The table lists the band gaps of 8 crystals that contain silver, calculated with PBE+D3(BJ) in GPAW 26.7.0. Before these calculations, each structure was relaxed with PBE. The mean atomic mass requires no calculation beyond the formula.

| crystal | structure | band gap (eV) | mean atomic mass (u) |
|---|---|---|---|
| Ag3Bi2PS6 | P-3m1 | 0.000 | 80.4 |
| AgPb4Se4S4 | R3m | 0.000 | 106.2 |
| GaInAg2Te4 | Ama2 | 0.000 | 113.8 |
| GaInAg2Se4 | Ama2 | 0.000 | 89.5 |
| GaAgO2 | P6_3/mmc | 0.549 | 52.4 |
| Na2InAgH4O4 | I-42m | 0.630 | 28.1 |
| AlAgSe2 | I-42d | 1.097 | 73.2 |
| AgNO3 | R-3c | 1.697 | 34.0 |

Where the mean atomic mass is higher, the band gap is usually smaller. AlAgSe2 runs against this: its mean atomic mass is higher than that of GaAgO2 (73.2 u against 52.4 u), yet its band gap is larger (1.097 eV against 0.549 eV). Averaged over the 3 crystals that contain oxygen, the band gap is 0.959 eV. Averaged over the others, it is 0.219 eV.